**Maximum atomic spin moment, density of states near the Fermi level, work function and mean nearest-neighbour distance of films with (100) faces**

Each row of the table is one of 11 films with (100) faces, and the columns give the maximum atomic spin moment, density of states near the Fermi level, work function and mean nearest-neighbour distance. These numbers were not measured but calculated, with PBEsol in the unnamed plane-wave code.

```
crystal            crystal structure                     film  max. spin moment of an atom (μB)  DOS within 0.2 eV of the Fermi level (states/eV per atom)  work function (eV)  mean nearest-neighbour distance (Å)
Al4Co3Ni2Ru3(100)               P2/m                   18.2 Å                             1.000                                                      0.960               4.825                                 2.45
YMnSi(100)                    P4/nmm                    5.8 Å                             2.232                                                      0.924               3.360                                 2.52
LaMnAs(100)                   P4/nmm                    8.0 Å                             1.797                                                      0.900               2.722                                 2.52
CoCu4(100)                      C2/m                    3.6 Å                             1.793                                                      0.851               4.855                                 2.44
CaFe2As2(100)                 I4/mmm                    7.9 Å                             1.735                                                      0.807               4.099                                 2.41
FeCoB2(100)                    I-4m2                    7.3 Å                             1.772                                                      0.668               5.063                                 1.92
Fe2SbAs3(100)                      –  10 Å, Sb at the surface                             1.170                                                      0.664               4.433                                 2.34
NaMnP(100)                    P4/nmm                   11.1 Å                             2.508                                                      0.557               3.201                                 2.47
CoRuSiGe(100)                   P2_1                   13.9 Å                             0.622                                                      0.548               4.408                                 2.33
V5Se2O8(100)                       –  11 Å, Se at the surface                             1.007                                                      0.460               5.118                                 1.91
VO2(100)                        Pnma                   13.9 Å                             0.932                                                      0.400               5.677                                 1.82
```

- The maximum atomic spin moment spans a range from 0.622 μB for CoRuSiGe(100) up to 2.508 μB for NaMnP(100). These are the smallest and largest values in the table.
- In this table, a larger maximum atomic spin moment mostly comes with a larger mean nearest-neighbour distance. We should read this as a tendency, since not every pair of crystals follows it.
- We can see an exception when we compare FeCoB2(100) with Al4Co3Ni2Ru3(100). FeCoB2(100) has the larger maximum atomic spin moment (1.772 μB against 1.000 μB), and yet its mean nearest-neighbour distance of 1.92 Å is smaller than the 2.45 Å of Al4Co3Ni2Ru3(100).
- For Al4Co3Ni2Ru3(100) the maximum atomic spin moment is 1.000 μB, and for V5Se2O8(100) it is 1.007 μB, which is very close. The mean nearest-neighbour distance of the two is not close at all: 2.45 Å compared with 1.91 Å.